Below are the calculated volumes per atom of 15 crystals of two elements. The calculations used PBE+D4 as implemented in the unnamed plane-wave code. The mean atomic mass in the table comes from the formula of each crystal rather than from the calculations.

| crystal | mean atomic mass (u) | volume per atom (Å³) |
|---|---|---|
| BiTe (rock salt) | 168.3 | 32.8 |
| TaTe (CsCl type) | 154.3 | 19.5 |
| NbTe (WC type) | 110.3 | 21.2 |
| YTe (WC type) | 108.3 | 28.6 |
| CdSe (rock salt) | 95.7 | 22.6 |
| Al2Pt (antifluorite) | 83.0 | 17.0 |
| ZrGe (Pnma) | 81.9 | 18.6 |
| ScAs (rock salt) | 59.9 | 19.9 |
| AlNi3 (Cu3Au type) | 50.8 | 11.0 |
| ZnS (P6_3mc) | 48.7 | 19.4 |
| Ni2Si (Pnma) | 48.5 | 10.7 |
| CoO (WC type) | 37.5 | 9.3 |
| VN (rock salt) | 32.5 | 8.5 |
| LaB6 (Pm-3m) | 29.1 | 10.0 |
| MgC2 (P4_2/mnm) | 16.1 | 12.8 |

The largest volume per atom in the table belongs to BiTe (32.8 Å³), the smallest to VN (8.5 Å³). As a rule, though not without exceptions, the volume per atom is larger for crystals whose mean atomic mass is higher. A departure from this pattern is seen for TaTe and CdSe. Their mean atomic masses are 154.3 u and 95.7 u, so TaTe has the higher mean atomic mass, but the volumes per atom are 19.5 Å³ and 22.6 Å³, so the volume per atom of TaTe is smaller. Likewise, CoO has the higher mean atomic mass when set against MgC2, at 37.5 u versus 16.1 u, while its volume per atom, at 9.3 Å³, is smaller than the 12.8 Å³ of MgC2. Of the crystals in the table, 4 contain tellurium. Their mean volume per atom is 25.5 Å³, against 14.5 Å³ for the others.